Volume per atom and density for a set of crystals of space group I4_1/amd that contain phosphorus

We calculated the volume per atom and density of 10 crystals of space group I4_1/amd that contain phosphorus with PBE in the unnamed code and give the results in the table. Unlike the other columns, the mean atomic mass comes from the formula, not from the calculations.

| crystal | mean atomic mass (u) | volume per atom (Å³) | density (g/cm³) |
|---|---|---|---|
| P | 31.0 | 15.2 | 3.4 |
| NbP2 | 51.6 | 16.2 | 5.3 |
| B2P | 17.5 | 10.4 | 2.8 |
| In2P | 86.9 | 26.1 | 5.5 |
| Y2P | 69.6 | 27.9 | 4.1 |
| InP2 | 58.9 | 27.6 | 3.5 |
| Si3P4 | 29.7 | 17.3 | 2.9 |
| NbP | 61.9 | 16.0 | 6.4 |
| BP2 | 24.3 | 12.1 | 3.3 |
| Be2P | 16.3 | 11.2 | 2.4 |

The volume per atom and the mean atomic mass tend to go together. A larger volume per atom usually comes with a higher mean atomic mass. Compare Si3P4 and NbP: the volume per atom is 17.3 Å³ for Si3P4 and 16.0 Å³ for NbP, while the mean atomic mass is 29.7 u and 61.9 u. So here the larger volume per atom goes with the lower mean atomic mass. The volume per atom is largest for Y2P (27.9 Å³) and smallest for B2P (10.4 Å³).